**Calculated density and formation energy of crystals of three elements**

The table lists the density and formation energy of 8 crystals of three elements, calculated with SevenNet-0 in SevenNet 0.13.0. Mean atomic mass: computed from the formula, independent of the calculations.

```
crystal,structure,density (g/cm³),formation energy (eV/atom),mean atomic mass (u)
Fe2Co3Ni,Cm,8.81,-0.01,58
V6GaGe,Pm-3,6.82,-0.27,56
ZrTiSi4,F222,4.51,-0.58,42
NaI3O8,P-4,4.24,-0.64,44
LaPtSi,I4_1md,8.95,-1.18,121
ZnCdO2,P-4m2,5.97,-1.23,52
SbO2F,P4_2/mmc,4.74,-1.41,43
Li2ClF,P3m1,1.80,-2.32,17
```

The table shows a broad positive relation between mean atomic mass and density: a higher mean atomic mass usually accompanies a higher density. An exception is NaI3O8: its mean atomic mass is higher than that of ZrTiSi4 (44 u against 42 u), yet its density is lower (4.24 g/cm³ against 4.51 g/cm³). The crystal NaI3O8 has the heavier atoms, yet it is the less dense of the two. This follows from the larger volume per atom of NaI3O8: 17.3 Å³, against 15.4 Å³ for ZrTiSi4. No crystal in the table exceeds LaPtSi in density (8.95 g/cm³), and none falls below Li2ClF (1.80 g/cm³).